Calculated density and volume per atom for crystals that contain lead

The table below lists the density and volume per atom of 8 crystals that contain lead, calculated with AM05 in VASP. No calculation was needed for the mean atomic mass, which is obtained from the formula.

```
crystal,structure,density (g/cm³),volume per atom (Å³),mean atomic mass (u)
CaTi2PbO6,I-42m,6.3,11.63,43.9
ZrTiPb2O6,P4mm,7.9,13.67,64.9
TiNbPb2O6,P4/mmm,8.5,12.75,65.1
ZrHfPb2O6,R3m,9.0,14.37,78.0
Cd3Pb3B2C2,P-6m2,8.8,19.02,100.4
LiPd2Pb,Heusler,11.0,16.17,106.7
YMgAuPb,F-43m,9.5,22.66,129.3
HgPb2Se3,P-3m1,8.8,26.69,142.0
```

As the density becomes higher, the mean atomic mass mostly becomes higher too, with some exceptions. The trend does not hold everywhere. Compare LiPd2Pb and HgPb2Se3, with a density of 11.0 g/cm³ and 8.8 g/cm³ respectively. Although LiPd2Pb has the higher density, its mean atomic mass of 106.7 u is lower than the 142.0 u found for HgPb2Se3. The volume per atom of HgPb2Se3 is 26.69 Å³, compared with 16.17 Å³ for LiPd2Pb. Density is the mean atomic mass over the volume per atom, so the extra room taken by the atoms of HgPb2Se3 outweighs their greater mass and makes it the less dense crystal.